## Table of minimum direct gaps for crystals of space group Cm

The following entries cover 10 crystals of space group Cm. Their minimum direct gaps are calculated values, obtained with r2SCAN in VASP. Before these calculations, the structures were relaxed with LDA. The mean atomic mass requires no calculation beyond the formula itself.

| crystal | mean atomic mass (u) | minimum direct gap (eV) |
|---|---|---|
| Ge5Te4S | 90.56 | 0.4 |
| ZnCd2Hg3Te6 | 138.13 | 0.5 |
| PbGeO3 | 65.57 | 0.8 |
| Cd6TeSe2S3 | 88.02 | 0.9 |
| ZnPb2SeS2 | 103.81 | 1.4 |
| AlGa4As5 | 68.05 | 1.4 |
| ZnCd2SeS2 | 72.22 | 1.6 |
| MgZn2O3 | 33.84 | 2.1 |
| Ge4SN4O | 39.46 | 3.3 |
| NaLaZr2O6 | 44.03 | 4.2 |

On the whole, the mean atomic mass is lower where the minimum direct gap is larger. One exception is ZnPb2SeS2: its minimum direct gap of 1.4 eV is larger than the 0.8 eV of PbGeO3, but its mean atomic mass, 103.81 u, is higher than that of PbGeO3, 65.57 u. NaLaZr2O6 and MgZn2O3 also depart from the tendency: NaLaZr2O6 has the larger minimum direct gap (4.2 eV against 2.1 eV), yet its mean atomic mass of 44.03 u is higher than the 33.84 u of MgZn2O3.